## Survey of crystals of three elements: volume per atom and density

For 15 crystals of three elements, the volume per atom and density were calculated with MACE-MPA-0, using MACE 0.3.16. The table collects the results. Unlike the other columns, the mean atomic mass comes from the chemical formula, not from the calculations.

```
crystal           structure  mean atomic mass (u)  volume per atom (Å³)  density (g/cm³)
CdSnPb                 Fmmm                   146                28.217             8.60
In5Au2Sb7               R3m                   130                34.229             6.31
CsFe2As2             I4/mmm                    79                22.073             5.93
Mg5PbSe6               P3m1                    67                29.096             3.82
LaMn2Si2             I4/mmm                    61                17.383             5.83
MnAl2Cu              P4/mmm                    43                13.148             5.44
NbNO                 P2_1/c                    41                11.144             6.11
Sr2Mn2O5               Pbam                    41                13.326             5.06
La2CeH9               P-3m1                    36                10.485             5.64
Sc3Ga2N5             I4/mmm                    34                10.924             5.23
MgNbO3     cubic perovskite                    33                12.924             4.25
HfSi3O8                C222                    33                10.079             5.36
TiSi3C4                P3m1                    23                11.257             3.32
CaCO3                  P321                    20                12.698             2.62
LiAlO2             P6_3/mmc                    16                10.055             2.72
```

As a rule, though not without exceptions, a higher mean atomic mass goes with a larger volume per atom in this table. Compare La2CeH9 with CaCO3: a higher mean atomic mass for La2CeH9 (36 u against 20 u) comes with a smaller volume per atom (10.485 Å³ against 12.698 Å³). Averaged over the 6 crystals that contain oxygen, the volume per atom is 11.704 Å³. For the remaining crystals it is 19.646 Å³.